Computed maximum gap near the Fermi level and maximum atomic spin moment for a set of point defects in crystals that contain oxygen

The following table contains calculated values of maximum gap near the Fermi level and maximum atomic spin moment for 7 point defects in crystals that contain oxygen. The calculations were carried out in SIESTA with WC. A different method, HSE06, had been used to relax the crystal structures before these calculations were made.

| crystal | crystal structure | defect | max. gap near the Fermi level (eV) | max. spin moment of an atom (μB) |
|---|---|---|---|---|
| Al2O3 | R-3c | Nb-doped, cell of 70 atoms | 4.3 | 1.470 |
| Sc2Ge2O7 | C2/m | In-doped, cell of 33 atoms | 3.4 | 0.636 |
| MgMoO4 | C2/m | Ta-doped, cell of 24 atoms | 3.3 | 0.362 |
| SiO2 | I-42d | Br-doped, cell of 24 atoms | 3.1 | 0.311 |
| ZrSiO4 | I4_1/a | Sb-doped, cell of 48 atoms | 2.3 | 0.274 |
| Ba2SnO4 | I4/mmm | Bi-doped, cell of 35 atoms | 1.8 | 0.199 |
| ScV2AgO7 | C2 | Mo-doped, cell of 33 atoms | 1.8 | 0.573 |

As a rule, crystals with a larger maximum atomic spin moment are seen to have a larger maximum gap near the Fermi level as well, although there are exceptions. The trend does not hold everywhere. Compared with Br-doped SiO2, Mo-doped ScV2AgO7 has a larger maximum atomic spin moment (0.573 μB against 0.311 μB), but its maximum gap near the Fermi level is smaller (1.8 eV against 3.1 eV).